# Worked example with crystals of space group P-6m2 that contain selenium and their Young's modulus, elastic constant C33 and maximum zone-centre phonon frequency without LO shift

In this example we computed the Young's modulus, elastic constant C33 and maximum zone-centre phonon frequency without LO shift of 6 crystals of space group P-6m2 that contain selenium. Every calculation used PBE and was run in GPAW.

| crystal | Young's modulus (GPa) | C33 (GPa) | max. phonon at Γ, no LO shift (cm⁻¹) |
|---|---|---|---|
| La2Se2S | 29.10 | 109.7 | 305.1 |
| Ba3Te2Se | 40.20 | 60.8 | 135.1 |
| Ta2SeC | 348.27 | 471.8 | 535.1 |
| Ca3Te2Se | 57.04 | 86.9 | 246.7 |
| Y2Se2S | 42.24 | 137.4 | 363.8 |
| Mg2TeSe | 61.18 | 110.2 | 329.1 |

The highest elastic constant C33 in the table belonged to Ta2SeC, with 471.8 GPa, and the lowest to Ba3Te2Se, with 60.8 GPa. Sorting by maximum zone-centre phonon frequency without LO shift gave the same order of crystals as sorting by elastic constant C33, without a single exception. Averaged over the 3 crystals that contain tellurium, the elastic constant C33 was 86.0 GPa. Averaged over the others, it was 239.6 GPa.